The following table brings together 7 crystals that contain chlorine, with band gap, effective hole mass and effective electron mass for each, as calculated with AM05 in the program VASP 6.6.1. The crystal structures used here had previously been brought to equilibrium with PBEsol.

```
crystal      structure  band gap (eV)  hole mass (mₑ)  electron mass (mₑ)
Cs2Ge2BrCl5       Cmmm          0.500            0.06               0.107
Cs2Sn2BrCl5       Cmmm          0.506            0.06               0.121
Mg2Ge2N3Cl3         R3          1.907            1.37               0.396
K2Ag4IBrCl4         Pm          2.040            3.36               0.448
CaH12Cl2O6        P321          5.245            1.80               0.460
SrClF           P4/nmm          5.835            1.47               0.550
BaClF           P4/nmm          5.354            1.48               0.557
```

There is a general trend linking the two properties. Crystals whose band gap is larger mostly have an effective electron mass that is larger too. SrClF and BaClF go against the tendency: SrClF has the larger band gap of the two (5.835 eV against 5.354 eV), while its effective electron mass is smaller (0.550 mₑ against 0.557 mₑ).